### Crystals of three elements: volume per atom and density

We calculated the volume per atom and density of 18 crystals of three elements. The method was MACE-MPA-0+D3(BJ), and the program was MACE.

| crystal | volume per atom (Å³) | density (g/cm³) |
|---|---|---|
| BeBrCl (Pbam) | 25.23 | 2.7 |
| AlAsO4 (I-4) | 16.64 | 2.8 |
| K2MnF4 (I4/mmm) | 17.08 | 2.9 |
| ZnAl2S4 (R3m) | 19.14 | 3.1 |
| AlCuS2 (R-3m) | 17.98 | 3.6 |
| CaZn3O4 (I-42m) | 13.28 | 4.7 |
| Sn2SeS3 (P3m1) | 23.33 | 4.9 |
| Ga2SbP (Pmn2_1) | 24.26 | 5.0 |
| AlCuO2 (R-3m) | 10.07 | 5.1 |
| NbAlO4 (P-4m2) | 10.02 | 5.1 |
| Sn3Se4S2 (P-3m1) | 24.71 | 5.5 |
| GaAgTe2 (I-42d) | 30.23 | 5.9 |
| MoSeS (R3m) | 18.65 | 6.1 |
| YInN2 (P4/nmm) | 13.71 | 7.0 |
| Zr3HfO8 (Amm2) | 11.42 | 7.0 |
| WTeS (P1) | 21.72 | 8.8 |
| TaBiO4 (Cmc2_1) | 13.92 | 9.0 |
| W2Te3Se (P3m1) | 23.43 | 9.8 |

Density and volume per atom show no clear relation in this table. Density equals the mean atomic mass divided by the volume per atom. With the mass in u and the volume in Å³, the quotient is multiplied by 1.6605 to give g/cm³.